Below you find the Young's modulus and bulk modulus of 9 crystals that contain hafnium. None of these values were measured. They were calculated with SevenNet-0 in SevenNet 0.13.0.

| crystal | structure | Young's modulus (GPa) | bulk modulus (GPa) |
|---|---|---|---|
| Hf4Ni4SiPb3 | P-43m | 99.4 | 139 |
| ZrHf3Mn8 | P3m1 | 74.8 | 173 |
| ZrHf2N2 | R3m | 145.9 | 177 |
| HfFeIr6 | Fm-3m | 215.3 | 307 |
| HfSi2GeO8 | Pm | 331.5 | 247 |
| ScHfGa4 | Pmmm | 43.1 | 103 |
| HfTi2N3 | R32 | 319.3 | 278 |
| HfTi3NbN5 | R3m | 268.9 | 264 |
| HfVO4 | Pc | 170.9 | 189 |

- The Young's modulus is highest for HfSi2GeO8. Its value is 331.5 GPa. The Young's modulus is lowest for ScHfGa4. Its value is 43.1 GPa.
- There is a tendency in the table. Crystals with a higher bulk modulus generally show a higher Young's modulus. It holds for most crystals, but not necessarily for all.
- The trend has exceptions, and HfFeIr6 and HfSi2GeO8 are one example. HfFeIr6 has a higher bulk modulus than HfSi2GeO8 (307 GPa versus 247 GPa). Still, the Young's modulus of HfFeIr6 is lower (215.3 GPa versus 331.5 GPa).